# Calculated mean nearest-neighbour distance and surface energy of films with (100) faces

We have now completed PBEsol calculations in the unnamed plane-wave code for 6 films with (100) faces, and the table below gives the resulting mean nearest-neighbour distance and surface energy for each of them.

| crystal | crystal structure | film | mean nearest-neighbour distance (Å) | surface energy (J/m²) |
|---|---|---|---|---|
| CoNiRu(100) | P2_1/m | 8.7 Å | 2.44 | 3.08 |
| FeSe2(100) | Pnnm | 16.5 Å | 2.29 | 1.79 |
| ZrO2(100) | Pca2_1 | 10.5 Å | 2.03 | 1.41 |
| TiSi(100) | Cmmm | 9.0 Å | 2.62 | 1.79 |
| AlGaInSb3(100) | Imm2 | 6.7 Å | 2.69 | 0.55 |
| Fe2Co4Ni(100) | C2/m | 9.9 Å | 2.41 | 2.97 |

Within this set, the mean nearest-neighbour distance does not follow the surface energy in any recognisable way. The largest mean nearest-neighbour distance in the table belongs to AlGaInSb3(100) (2.69 Å), and the smallest to ZrO2(100) (2.03 Å).